We calculated the mean nearest-neighbour distance and minimum optical phonon frequency of 14 crystals that contain boron at the CHGNet 0.3.0 level with the chgnet package. The values are listed in the table below. The mean atomic mass requires no calculation, being determined by the composition of each crystal.

```json
[
  {"crystal": "BAsO4", "structure": "I-4", "mean nearest-neighbour distance (Å)": 1.521, "min. optical phonon at Γ (cm⁻¹)": 170.4, "mean atomic mass (u)": 25.0},
  {"crystal": "TaB2", "structure": "P6/mmm", "mean nearest-neighbour distance (Å)": 1.995, "min. optical phonon at Γ (cm⁻¹)": -107.6, "mean atomic mass (u)": 67.5},
  {"crystal": "LuB2", "structure": "P6/mmm", "mean nearest-neighbour distance (Å)": 2.119, "min. optical phonon at Γ (cm⁻¹)": 269.5, "mean atomic mass (u)": 65.5},
  {"crystal": "GaBO3", "structure": "R-3c", "mean nearest-neighbour distance (Å)": 1.514, "min. optical phonon at Γ (cm⁻¹)": 172.2, "mean atomic mass (u)": 25.7},
  {"crystal": "AlB2", "structure": "P6/mmm", "mean nearest-neighbour distance (Å)": 1.952, "min. optical phonon at Γ (cm⁻¹)": 43.6, "mean atomic mass (u)": 16.2},
  {"crystal": "MnB2", "structure": "P6/mmm", "mean nearest-neighbour distance (Å)": 1.908, "min. optical phonon at Γ (cm⁻¹)": 99.8, "mean atomic mass (u)": 25.5},
  {"crystal": "HfB2", "structure": "P6/mmm", "mean nearest-neighbour distance (Å)": 2.050, "min. optical phonon at Γ (cm⁻¹)": 231.7, "mean atomic mass (u)": 66.7},
  {"crystal": "FeBO3", "structure": "R-3c", "mean nearest-neighbour distance (Å)": 1.521, "min. optical phonon at Γ (cm⁻¹)": 140.8, "mean atomic mass (u)": 22.9},
  {"crystal": "AlBO3", "structure": "R-3c", "mean nearest-neighbour distance (Å)": 1.497, "min. optical phonon at Γ (cm⁻¹)": 251.7, "mean atomic mass (u)": 17.2},
  {"crystal": "BaB6", "structure": "Pm-3m", "mean nearest-neighbour distance (Å)": 1.948, "min. optical phonon at Γ (cm⁻¹)": 167.5, "mean atomic mass (u)": 28.9},
  {"crystal": "AlBBi2O6", "structure": "P4/mmm", "mean nearest-neighbour distance (Å)": 1.900, "min. optical phonon at Γ (cm⁻¹)": -838.2, "mean atomic mass (u)": 55.2},
  {"crystal": "LaCo2B2", "structure": "I4/mmm", "mean nearest-neighbour distance (Å)": 2.207, "min. optical phonon at Γ (cm⁻¹)": 76.9, "mean atomic mass (u)": 55.7},
  {"crystal": "NbB2", "structure": "P6/mmm", "mean nearest-neighbour distance (Å)": 2.015, "min. optical phonon at Γ (cm⁻¹)": 121.0, "mean atomic mass (u)": 38.2},
  {"crystal": "SrB6", "structure": "Pm-3m", "mean nearest-neighbour distance (Å)": 1.893, "min. optical phonon at Γ (cm⁻¹)": 145.3, "mean atomic mass (u)": 21.8}
]
```

LuB2 shows the highest minimum optical phonon frequency of all entries, 269.5 cm⁻¹. At the other end of the range lies AlBBi2O6, with -838.2 cm⁻¹. Within this set, the mean nearest-neighbour distance shows no systematic dependence on the minimum optical phonon frequency. BAsO4 and BaB6 have almost the same minimum optical phonon frequency (170.4 cm⁻¹ and 167.5 cm⁻¹) but clearly different values of mean nearest-neighbour distance (1.521 Å and 1.948 Å). Negative values in this table denote imaginary phonon frequencies, which indicate that the structure is not stable in this form.